### Crystals that contain manganese and their net spin moment per atom and Fermi velocity

Below you'll find 6 crystals that contain manganese with their net spin moment per atom and Fermi velocity. These are calculated values. The method was LDA, run in SIESTA. Before these calculations, the structures were relaxed with rev-vdW-DF2.

| crystal | net moment per atom (μB) | mean Fermi velocity (×10⁵ m/s) |
|---|---|---|
| MnGeO2 (P4mm) | 0.93 | 3.49 |
| MnSnN2 (P3m1) | 0.56 | 2.85 |
| Mn2TeSe (P4mm) | 0.72 | 2.65 |
| MnS2 (R-3m) | 0.90 | 2.53 |
| Mn2PBr (P3m1) | 0.05 | 1.73 |
| Mn2PI (P3m1) | 2.19 | 1.42 |

Sorting by net spin moment per atom doesn't bring the Fermi velocity into any clear order. MnGeO2 comes out with the highest Fermi velocity, 3.49 ×10⁵ m/s. At the other end is Mn2PI, with 1.42 ×10⁵ m/s.